## Mean nearest-neighbour distance and maximum atomic spin moment in crystals of space group Pmm2, computed values

Below are 14 crystals of space group Pmm2. We calculated their mean nearest-neighbour distance and maximum atomic spin moment with PBE, using Quantum ESPRESSO 7.5.

| crystal | mean nearest-neighbour distance (Å) | max. spin moment of an atom (μB) |
|---|---|---|
| TaNbCoRu5 | 2.6999 | 0.31 |
| TiVW2O10 | 1.8365 | 0.42 |
| Ni2PdPt | 2.5958 | 0.87 |
| Co3Ir | 2.5282 | 1.89 |
| ZrCrS2 | 2.5297 | 2.44 |
| Fe2CoNi | 2.4905 | 2.67 |
| MnPC | 1.8803 | 2.83 |
| Fe2CoPt | 2.4771 | 2.88 |
| FeNi2Rh | 2.5308 | 3.02 |
| FeNiCuPd | 2.5591 | 3.20 |
| FeNiPdPt | 2.6393 | 3.23 |
| Ba2NbFeO6 | 2.1500 | 3.42 |
| Mn2Ni6Pd3Pt | 2.5785 | 3.64 |
| MgMnSeS | 2.4758 | 4.16 |

The maximum atomic spin moment does not tell you much about the mean nearest-neighbour distance here. We see no clear trend. MnPC and Fe2CoPt have almost the same maximum atomic spin moment, 2.83 μB and 2.88 μB. Their mean nearest-neighbour distance differs clearly: 1.8803 Å for MnPC, 2.4771 Å for Fe2CoPt.